## Formation energy and net spin moment per atom outside the frozen 4f shells of crystals of four elements

Below are the formation energy and net spin moment per atom outside the frozen 4f shells of 9 crystals of four elements. None of these numbers are measured. They come from PBE+U calculations done in VASP. Keep in mind that the average atomic mass is simply worked out from the formula and involves no calculation of the crystal.

```
crystal       structure  formation energy (eV/atom)  net moment per atom, without frozen 4f (μB)  mean atomic mass (u)
DyCo3B4O12          R32                       -2.37                                         0.00                 28.73
Na3ErV2O8        P2_1/c                       -2.70                                         0.00                 33.29
La3NdCr4O12          Pm                       -3.18                                         0.00                 48.05
Pr2MnRhO6        P2_1/c                       -2.71                                         0.40                 53.57
SrDy2MnO5        P4/mbm                       -3.21                                         0.33                 60.84
Cs3TmFe2O6         Pnnm                       -2.01                                         0.00                 64.61
SmGdIr2B8        I4/mmm                       -0.61                                         0.59                 64.88
Li9Nd7Gd4Pd4       Cmmm                       -0.16                                         1.31                 88.62
PrGd4Co6Hg11       Cmmm                       -0.10                                         1.11                151.36
```

Crystals with a larger net spin moment per atom outside the frozen 4f shells tend to have a higher mean atomic mass as well, though this is a tendency rather than a strict rule. Pr2MnRhO6 and Cs3TmFe2O6 are a case where the trend breaks. Although Pr2MnRhO6 has the larger net spin moment per atom outside the frozen 4f shells, at 0.40 μB versus 0.00 μB, its mean atomic mass is lower, at 53.57 u versus 64.61 u. Among the crystals, 3 contain gadolinium. Their average net spin moment per atom outside the frozen 4f shells is 1.00 μB, against 0.12 μB for the rest of the table.